Calculated mean nearest-neighbour distance and in-plane Young's modulus for sheets that contain cadmium

Below are 11 sheets that contain cadmium with their mean nearest-neighbour distance and in-plane Young's modulus, all computed at the PBE level using VASP.

```
crystal	mean nearest-neighbour distance (Å)	in-plane Young's modulus (N/m)
CdI2	3.04	19.7
ZnCdI4	2.91	19.4
CdBr2	2.82	22.3
CdSnTeSe	2.72	16.0
Cd2AsI	2.71	32.2
Cd2SeS	2.71	56.2
ZnCdBr4	2.69	24.1
CdCl2	2.68	24.2
ZnCdCl4	2.52	26.9
CdF2	2.29	37.6
ZnCdF4	2.12	41.1
```

Of all entries, CdI2 has the largest mean nearest-neighbour distance, at 3.04 Å, and ZnCdF4 the smallest, at 2.12 Å. Broadly, a larger mean nearest-neighbour distance goes with a lower in-plane Young's modulus in this set. Compare Cd2SeS and ZnCdCl4: Cd2SeS has the larger mean nearest-neighbour distance, 2.71 Å against 2.52 Å, yet its in-plane Young's modulus of 56.2 N/m is higher than the 26.9 N/m found for ZnCdCl4.